Calculated effective electron mass and band gap are tabulated for 12 crystals that contain titanium. Calculations were done with r2SCAN in Quantum ESPRESSO. The crystal structures had been relaxed with a different method, PBEsol, before these calculations. Mean atomic masses are taken from the formulas, not from the calculations.

| crystal | electron mass (mₑ) | mean atomic mass (u) | band gap (eV) |
|---|---|---|---|
| TiSiO4 (F-43m) | 3.75 | 23 | 4.8 |
| TiSiO4 (Cmmm) | 0.88 | 23 | 1.6 |
| TiSiC2 (P6_3mc) | 0.39 | 25 | 1.3 |
| TiO2 (P3_221) | 1.21 | 27 | 4.0 |
| CaTiO3 (R3m) | 0.94 | 27 | 2.9 |
| Ti2N2O (Cmc2_1) | 0.92 | 28 | 2.5 |
| ZrTiO4 (Pmma) | 0.78 | 34 | 2.6 |
| SrTiO3 (R3m) | 0.66 | 37 | 2.5 |
| SrTiO3 (cubic perovskite) | 0.59 | 37 | 2.4 |
| Na2La2Ti3O10 (I4/mmm) | 0.62 | 37 | 2.6 |
| KLaTi2O6 (Pmm2) | 0.64 | 37 | 2.4 |
| BaSrTi2O6 (P4mm) | 0.63 | 42 | 2.4 |

Of all entries, TiSiO4 (F-43m) has the largest effective electron mass (3.75 mₑ) and TiSiC2 the smallest (0.39 mₑ). A tendency is seen: as the band gap rises, the effective electron mass mostly rises with it. Against this trend, the effective electron mass of Na2La2Ti3O10 (0.62 mₑ) is smaller than that of TiSiO4 (Cmmm) (0.88 mₑ), even though the band gap of Na2La2Ti3O10 (2.6 eV) is larger than that of TiSiO4 (Cmmm) (1.6 eV).